**Point defects in crystals that contain sulfur: maximum shift of a host atom and outward shift of the neighbours**

Calculated values of the maximum shift of a host atom and outward shift of the neighbours follow for 13 point defects in crystals that contain sulfur. The method is PET-OMat-S, and the program is UPET 0.3.1.

```
crystal     crystal structure                                                                                      defect  max. shift of a host atom (Å)  mean outward shift of neighbours (Å)
K2SnAs2S6                 P-3                                                                As vacancy, cell of 32 atoms                          1.871                                 -0.68
ZnHgSeS                   R3m                                                          Hg-on-S antisite, cell of 28 atoms                          1.579                                  0.19
KSbS2                    C2/c                                                                Sb vacancy, cell of 31 atoms                          1.367                                  1.14
SiGe3S8                    C2                                                   S vacancy (site 3 of 4), cell of 23 atoms                          0.643                                 -0.33
Cu3TeS3Cl                 R3m                                                                Cl vacancy, cell of 31 atoms                          0.385                                  0.38
Cd6Te2SeS3               P3m1                                                  Cd vacancy (site 5 of 6), cell of 35 atoms                          0.280                                 -0.03
CdZnS2                   P3m1                                           Zn-on-Cd antisite (site 3 of 3), cell of 36 atoms                          0.204                                 -0.16
NbCu3S4                 P-43m                                                                Nb vacancy, cell of 31 atoms                          0.181                                 -0.18
Ge4Te2SeS                  Pm  Se-on-Te antisite (site 1 of 2), −1.5% biaxial strain in the (010) plane, cell of 32 atoms                          0.132                                 -0.07
In4SeS5                    C2                                            Se-on-S antisite (site 1 of 3), cell of 40 atoms                          0.117                                  0.07
BaNa2S2                 P-3m1                                                                 S vacancy, cell of 29 atoms                          0.088                                  0.04
W2MoS6                      –                                            W vacancy (site 2 of 2), sheet, cell of 26 atoms                          0.052                                  0.01
CdHgSeS                   R3m                                                         Hg-on-Cd antisite, cell of 28 atoms                          0.023                                  0.02
```

In the table, the Sb vacancy in KSbS2 has the largest outward shift of the neighbours, at 1.14 Å, and the As vacancy in K2SnAs2S6 has the smallest outward shift of the neighbours, at -0.68 Å. Between the maximum shift of a host atom and the outward shift of the neighbours there is no clear relation in this data.